**Calculated maximum shift of a host atom, outward shift of the neighbours and defect formation energy for niobium vacancies**

For 8 niobium vacancies, I give the maximum shift of a host atom, outward shift of the neighbours and defect formation energy below. These are calculated values, obtained with MACE-MPA-0 as implemented in MACE.

| crystal | crystal structure | defect | max. shift of a host atom (Å) | mean outward shift of neighbours (Å) | defect formation energy (eV) |
|---|---|---|---|---|---|
| ZrNb2 | cubic Laves | Nb vacancy, cell of 23 atoms | 0.3 | −0.26 | 1.9 |
| TaNb3P4 | Cm | Nb vacancy (site 1 of 3), cell of 23 atoms | 0.1 | −0.05 | 3.1 |
| TaNbAsP | Imm2 | Nb vacancy, cell of 35 atoms | 0.1 | −0.04 | 2.6 |
| Nb6AsP5 | C2 | Nb vacancy (site 1 of 4), cell of 35 atoms | 0.1 | −0.04 | 3.0 |
| ZrTaNb2Si8 | C222 | Nb vacancy, cell of 35 atoms | 0.1 | −0.04 | 3.7 |
| NbCr2 | cubic Laves | Nb vacancy, cell of 23 atoms | 0.0 | −0.02 | 3.9 |
| Nb2InC | P6_3/mmc | Nb vacancy, cell of 31 atoms | 0.1 | 0.04 | 3.4 |
| NbO2 | – | Nb vacancy, sheet, cell of 35 atoms | 1.2 | 0.36 | 3.8 |

I find the highest defect formation energy for the Nb vacancy in NbCr2 (3.9 eV) and the lowest for the Nb vacancy in ZrNb2 (1.9 eV). The outward shift of the neighbours and the defect formation energy tend to rise together in this table. The Nb vacancy in TaNbAsP and the Nb vacancy in TaNb3P4 do not fit the tendency. With −0.04 Å against −0.05 Å, the Nb vacancy in TaNbAsP has the larger outward shift of the neighbours, while its defect formation energy of 2.6 eV is lower than the 3.1 eV of the Nb vacancy in TaNb3P4.

I treat the defects as neutral, with energies for exchange of atoms with the pure elements.